I calculated the ionisation energy, electron affinity and band gap of 13 single layers that contain sulfur with PBE, using GPAW, and the values are collected below. The crystal structures had been relaxed with PBEsol before these calculations.

| crystal | ionisation energy (eV) | electron affinity (eV) | band gap (eV) |
|---|---|---|---|
| HfSn3S8 | 6.76 | 5.8 | 1.0 |
| ZrHf2TiS8 | 6.15 | 5.6 | 0.6 |
| ZrPtSn2S8 | 6.42 | 5.3 | 1.1 |
| ZrPtSn2Se4S4 | 5.86 | 5.2 | 0.6 |
| Hf2SeS3 | 5.89 | 5.1 | 0.7 |
| ZrHf2Se2S4 | 5.87 | 5.1 | 0.8 |
| ZrS3 | 5.94 | 4.9 | 1.1 |
| CdBiS2Cl | 5.90 | 4.6 | 1.3 |
| InS | 6.26 | 4.3 | 2.0 |
| Al6Se5S | 5.92 | 3.9 | 2.1 |
| As4SeS5 | 5.60 | 3.8 | 1.8 |
| AlGaP2S6 | 5.13 | 3.7 | 1.5 |
| SnS | 4.41 | 3.1 | 1.3 |

Broadly, the band gap falls as the electron affinity rises across the table, though not in every case. InS and SnS go against this. InS has the larger electron affinity of the two (4.3 eV against 3.1 eV), but its band gap of 2.0 eV is larger than the 1.3 eV of SnS. Averaged over the 4 crystals that contain hafnium, the band gap is 0.8 eV, against 1.4 eV for the rest.